Basal-plane thermal expansion coefficient at 300 K, lattice parameter c and Grüneisen parameter for a set of crystals with the wurtzite structure

Here 11 crystals with the wurtzite structure are compared by their basal-plane thermal expansion coefficient at 300 K, lattice parameter c and Grüneisen parameter, each value calculated with PBEsol as implemented in VASP.

```
crystal  basal-plane thermal expansion coefficient at 300 K (×10⁻⁶/K)  c (Å)  Grüneisen parameter at 300 K
ZnS                                                              6.80  6.212                         0.787
InP                                                              4.12  6.809                         0.571
AlP                                                              2.72  6.340                         0.405
GaP                                                              4.74  6.315                         0.672
BAs                                                              3.78  5.565                         0.788
SnC                                                              3.94  5.818                         0.851
HgS                                                              0.70  6.794                         0.354
BeS                                                              6.01  5.628                         0.795
AlAs                                                             3.60  6.588                         0.479
AlSb                                                             3.30  7.161                         0.432
GaSb                                                             5.79  7.101                         0.679
```

As a rule, though not without exceptions, a larger Grüneisen parameter goes together with a larger basal-plane thermal expansion coefficient at 300 K in this table. BAs runs against this trend. Its Grüneisen parameter is larger than that of GaP (0.788 against 0.672), yet its basal-plane thermal expansion coefficient at 300 K is smaller (3.78 ×10⁻⁶/K against 4.74 ×10⁻⁶/K). Averaged over the 3 crystals that contain aluminium, the Grüneisen parameter comes to 0.439, compared with 0.687 for the rest.